Worked example: band gaps of crystals of space group C2/m

Using CP2K at the LDA level, we computed the band gaps of 18 crystals of space group C2/m. The table collects these results. The crystal structures had been relaxed with PBE+D3(BJ) before these calculations. The mean atomic mass is included for comparison. It is taken from the formula and does not depend on the calculations.

| crystal | band gap (eV) | mean atomic mass (u) |
|---|---|---|
| ZrTi2SnTe8 | 0.00 | 110.54 |
| Bi2Sb4Te9 | 0.00 | 136.89 |
| GaSbTe3 | 0.00 | 114.86 |
| InSbTe3 | 0.00 | 123.88 |
| GaSbTeSe2 | 0.00 | 95.41 |
| AlB3As4 | 0.00 | 44.89 |
| Sb2Te2S | 0.00 | 106.16 |
| VSn2S6 | 0.00 | 53.41 |
| As2Se3 | 0.45 | 77.35 |
| InS | 0.57 | 73.44 |
| Zr2Cd2P3Cl3 | 0.68 | 60.65 |
| MoSeS | 0.71 | 68.99 |
| Ga3SeS2 | 0.86 | 58.71 |
| VCl2 | 0.96 | 40.61 |
| AgSO3F | 2.33 | 34.49 |
| CaMg2I6 | 3.31 | 94.45 |
| MgZnCl4 | 4.11 | 38.58 |
| YCl3 | 4.27 | 48.81 |

In most cases, the crystal with the larger band gap has the lower mean atomic mass. CaMg2I6 and AlB3As4 go against this. The band gap is larger for CaMg2I6 (3.31 eV) than for AlB3As4 (0.00 eV), whereas the mean atomic mass of CaMg2I6, 94.45 u, is higher than that of AlB3As4, 44.89 u.